This table contains calculated values of band gap, electron affinity and ionisation energy for 6 sheets that contain tellurium. The calculations used optB86b-vdW and were carried out in VASP 6.6.1. The geometries are those obtained from an earlier relaxation with r2SCAN+D3(BJ).

| crystal | form | band gap (eV) | electron affinity (eV) | ionisation energy (eV) |
|---|---|---|---|---|
| Sn4TeSe4S3 | single layer | 0.70 | 5.403 | 6.098 |
| BiSbTe3 | single layer | 0.77 | 4.517 | 5.283 |
| TiGeTe6 | single layer | 0.38 | 4.538 | 4.914 |
| GaTe | 3 layers | 0.76 | 4.150 | 4.914 |
| As2Te3 | 2 layers | 0.51 | 4.354 | 4.865 |
| AsPTe3 | 3 layers | 0.32 | 4.298 | 4.619 |

On the whole, ionisation energy follows band gap. Entries with a larger band gap mostly show a higher ionisation energy. BiSbTe3 and Sn4TeSe4S3 deviate from this tendency. BiSbTe3 has the larger band gap of the two (0.77 eV against 0.70 eV), yet its ionisation energy is lower than that of Sn4TeSe4S3 (5.283 eV against 6.098 eV). Of all entries, BiSbTe3 has the largest band gap, 0.77 eV, and AsPTe3 the smallest, 0.32 eV.